### Computed values of band gap and effective electron mass for crystals of two elements

Below are 9 crystals of two elements with their band gap and effective electron mass. All values are calculated, with r2SCAN in VASP 6.6.1. I had relaxed the crystal structures with r2SCAN+D3(BJ) before these calculations.

| crystal | structure | band gap (eV) | electron mass (mₑ) |
|---|---|---|---|
| ZrS2 | CdI2 type | 1.2 | 0.67 |
| SnO2 | CdI2 type | 2.5 | 0.29 |
| SiF4 | C2/c | 8.9 | 0.62 |
| PbO | Pbcm | 2.4 | 0.34 |
| RuO4 | C2/c | 2.6 | 2.37 |
| GeF4 | C2/c | 6.5 | 0.70 |
| PbF4 | C2/c | 1.9 | 0.47 |
| SnF4 | C2/c | 4.0 | 0.52 |
| TiBr4 | C2/c | 1.9 | 4.27 |

I see no clear relation between the effective electron mass and the band gap in this table.